For 8 crystals of space group Pm-3m that contain nitrogen, the following table gives the density and lattice parameter a as calculated with CHGNet 0.3.0 in the chgnet package. Keep in mind that the mean atomic mass column is taken from the formula, not from the calculations.

```
crystal,density (g/cm³),a (Å),mean atomic mass (u)
Fe3NiN,7.561,3.75,48.0
Fe3RhN,8.411,3.83,56.9
Fe3PdN,8.377,3.85,57.6
Ga3AlN4,6.369,4.24,36.5
Hf4C3N,12.871,4.62,95.5
La3InN,6.622,5.15,109.1
Sr3BiN,5.566,5.25,97.2
Cr3SnN,7.896,5.56,57.7
```

Of all the crystals in the table, Cr3SnN has the largest lattice parameter a at 5.56 Å, while Fe3NiN has the smallest lattice parameter a at 3.75 Å. As a rule of thumb, the mean atomic mass tends to be higher where the lattice parameter a is larger. There are exceptions. Ga3AlN4 goes against this: its lattice parameter a is larger than that of Fe3RhN (4.24 Å against 3.83 Å), yet its mean atomic mass is lower (36.5 u against 56.9 u). Cr3SnN and La3InN also go against the trend: Cr3SnN has the larger lattice parameter a (5.56 Å against 5.15 Å), yet its mean atomic mass of 57.7 u is lower than the 109.1 u of La3InN. The 3 crystals that contain iron have a mean lattice parameter a of 3.81 Å. The others average 4.96 Å.